Below are the mean nearest-neighbour distance and density of 7 crystals that contain hafnium, each obtained from a PET-OMat-S calculation in UPET.

| crystal | structure | mean nearest-neighbour distance (Å) | density (g/cm³) |
|---|---|---|---|
| HfRu3 | Cu3Au type | 2.789 | 13.032 |
| Hf3Si2 | P4/mbm | 2.628 | 10.855 |
| Hf2NbN3 | Immm | 2.231 | 11.876 |
| Hf2TiN2O | I4/mmm | 2.203 | 11.146 |
| Hf3SnO8 | Immm | 2.093 | 8.521 |
| ZrHf3O8 | P-4m2 | 2.065 | 9.222 |
| Mg2HfSiO6 | R3 | 1.895 | 5.682 |

Where the mean nearest-neighbour distance is larger, the density is usually higher too. Hf3Si2 runs against this: its mean nearest-neighbour distance is larger than that of Hf2NbN3 (2.628 Å against 2.231 Å), yet its density is lower (10.855 g/cm³ against 11.876 g/cm³). Mg2HfSiO6 sits at the bottom in mean nearest-neighbour distance with 1.895 Å. HfRu3 sits at the top with 2.789 Å.